# Films with (010) faces and their band gap, electron affinity and ionisation energy

Below you'll find the band gap, electron affinity and ionisation energy of 18 films with (010) faces. Everything was calculated in GPAW at the PBE0@PBE level. The structures themselves were relaxed beforehand with PBEsol.

```
crystal          crystal structure    film  band gap (eV)  electron affinity (eV)  ionisation energy (eV)
AlGa2AsP2(010)                  Cm   5.9 Å          1.696                     4.5                     6.2
YIn2N3(010)                   Immm   9.6 Å          1.964                     3.0                     5.0
SiGeO4(010)                     Pc  10.2 Å          6.237                     3.5                     9.7
GeSnO4(010)                   Cmmm  13.1 Å          3.237                     6.0                     9.2
ZrHfO4(010)                     Pc   5.2 Å          6.538                     2.4                     8.9
GaInN2(010)                     Cm   6.7 Å          2.498                     4.1                     6.6
MgZnO2(010)                     Cm   4.9 Å          4.646                     2.8                     7.5
AlGa2As3(010)                 Imm2  18.1 Å          2.178                     3.6                     5.8
SnS(010)                      Pnma   4.0 Å          2.527                     3.4                     5.9
Ga5SbAs2P2(010)                 Cm   6.0 Å          1.474                     4.3                     5.8
GaIn2As2P(010)                  Cm   8.3 Å          2.457                     3.3                     5.8
InI(010)                      Cmcm   6.2 Å          3.256                     2.1                     5.3
MgSiN2(010)                 Pna2_1   9.7 Å          4.958                     1.9                     6.8
CaZnF4(010)                   Cmmm  10.6 Å          7.633                     2.4                    10.0
ZnCdSe2(010)                    Cm   6.2 Å          3.525                     3.3                     6.8
ZnSb(010)                     Pbca   7.7 Å          1.618                     3.5                     5.1
Sr2ZnWO6(010)               P2_1/c   8.4 Å          4.889                     2.6                     7.5
PbF2(010)                     Pnma   9.6 Å          6.263                     1.3                     7.5
```

There's a general trend here: the larger the band gap, the higher the ionisation energy, more or less. It doesn't hold for InI(010) compared with AlGa2AsP2(010). Its band gap is larger (3.256 eV against 1.696 eV), yet its ionisation energy, at 5.3 eV, is lower than that of AlGa2AsP2(010), at 6.2 eV. MgSiN2(010) and GeSnO4(010) don't follow it either: MgSiN2(010) has the larger band gap, 4.958 eV to 3.237 eV for GeSnO4(010), but an ionisation energy of 6.8 eV, which is lower than the 9.2 eV of GeSnO4(010). The range of band gap runs from 1.474 eV for Ga5SbAs2P2(010) up to 7.633 eV for CaZnF4(010).